Maximum atomic spin moment, c-axis Drude plasma energy, basal-plane product of resistivity and mean free path and mean nearest-neighbour distance for crystals that contain titanium

I computed maximum atomic spin moment, c-axis Drude plasma energy, basal-plane product of resistivity and mean free path and mean nearest-neighbour distance for 6 crystals that contain titanium with PBEsol, using the unnamed plane-wave code. The results are in the table.

| crystal | structure | max. spin moment of an atom (μB) | c-axis Drude plasma energy (eV) | basal-plane product of resistivity and mean free path (×10⁻¹⁶ Ω m²) | mean nearest-neighbour distance (Å) |
|---|---|---|---|---|---|
| Ti3CN | R3m | 0.1 | 2.73 | 13.0 | 2.075 |
| MgTiPt2 | P4/mmm | 0.3 | 5.94 | 11.8 | 2.727 |
| NaTiSe2 | R-3m | 0.4 | 0.95 | 15.2 | 2.670 |
| LiTiTe2 | P-3m1 | 0.4 | 1.58 | 16.2 | 2.800 |
| Ti3Ni2 | P-3m1 | 0.5 | 3.35 | 10.5 | 2.496 |
| TiAlCoIr | P4mm | 0.7 | 3.55 | 14.4 | 2.542 |

Where the basal-plane product of resistivity and mean free path is larger, the c-axis Drude plasma energy is mostly lower. Compare MgTiPt2 and Ti3Ni2. The basal-plane product of resistivity and mean free path of MgTiPt2 is larger (11.8 ×10⁻¹⁶ Ω m² against 10.5 ×10⁻¹⁶ Ω m²), but its c-axis Drude plasma energy, 5.94 eV, is higher than that of Ti3Ni2, 3.35 eV.